Computed density of states near the Fermi level, work function and surface energy for films with (110) faces

The table lists the density of states near the Fermi level, work function and surface energy of 14 films with (110) faces, calculated with r2SCAN+D3(BJ) in the unnamed plane-wave code.

```
crystal,crystal structure,film,DOS within 0.2 eV of the Fermi level (states/eV per atom),work function (eV),surface energy (J/m²)
LaSe(110),rock salt,8.5 Å,0.686,2.3,1.15
TaNbC2(110),P4/mmm,4.5 Å,0.373,3.3,2.17
Zr3Si(110),P4_2/n,7.7 Å,0.910,3.4,2.13
LiAg(110),CsCl type,11.1 Å,0.287,3.5,0.98
TiMoN(110),I4_1md,5.9 Å,0.857,3.5,3.36
Zr4AgAu(110),P4/mmm,6.9 Å,1.439,3.8,2.12
HfCd(110),P4/nmm,4.3 Å,0.959,3.8,1.65
TaC(110),rock salt,14.1 Å,0.354,4.0,3.92
LiAl(110),Fd-3m,11.2 Å,0.220,4.1,1.00
Ti4Al5Ag(110),P4/mmm,6.0 Å,0.996,4.2,2.03
TiAlCu2(110),Heusler,8.4 Å,0.584,4.6,2.40
TiSi2(110),Fddd,6.2 Å,0.442,4.9,2.51
AgSe(110),zinc blende,19.0 Å,0.851,6.0,0.46
IrO2(110),I4_1/amd,8.2 Å,0.572,6.3,2.01
```

IrO2(110) has the largest work function in the table (6.3 eV), and LaSe(110) has the smallest work function (2.3 eV). There is no clear relation between density of states near the Fermi level and work function in this table. TiMoN(110) and AgSe(110) are close in density of states near the Fermi level, at 0.857 states/eV per atom and 0.851 states/eV per atom, yet their work function differs markedly, 3.5 eV for TiMoN(110) and 6.0 eV for AgSe(110).